Calculated ionisation energy, surface energy and band gap across films that contain calcium

For 10 films that contain calcium, the table reports ionisation energy, surface energy and band gap. All entries come from r2SCAN calculations run in the unnamed code.

```
crystal           crystal structure    film  ionisation energy (eV)  surface energy (J/m²)  band gap (eV)
CaMgGe(110)            half-Heusler   4.8 Å                    3.31                    0.7            0.8
SrCaCu2P2(11-20)              P-3m1   8.0 Å                    3.45                    1.1            0.9
CaCu2S2(11-20)                P-3m1  11.5 Å                    4.00                    0.7            1.6
SrCaZn4P4(010)                 C2/m   8.0 Å                    4.18                    0.8            1.6
CaCu2O3(100)                   Pmmn   8.1 Å                    4.31                    0.7            0.5
Ca2PtO4(100)                   Pbam  14.3 Å                    4.36                    2.0            0.8
CaSnO3(10-11)                   R-3   4.5 Å                    4.83                    1.1            3.0
Ca2SnO4(100)                   Pbam   5.7 Å                    5.45                    1.8            2.0
CaLi2SiO4(100)                I-42m   5.0 Å                    6.83                    1.1            4.0
CaF2(010)                      Pnma   5.3 Å                    8.71                    0.7            7.7
```

Crystals with a larger band gap mostly have a higher ionisation energy as well, though not without exceptions. Consider SrCaCu2P2(11-20) and CaCu2O3(100). Although the band gap of SrCaCu2P2(11-20) is larger (0.9 eV against 0.5 eV), its ionisation energy is lower: 3.45 eV against 4.31 eV. The comparison of CaCu2S2(11-20) with Ca2PtO4(100) runs against the tendency too: band gap is 1.6 eV for CaCu2S2(11-20) and 0.8 eV for Ca2PtO4(100), so CaCu2S2(11-20) has the larger band gap, but ionisation energy is 4.00 eV for CaCu2S2(11-20) and 4.36 eV for Ca2PtO4(100), which makes it lower for CaCu2S2(11-20).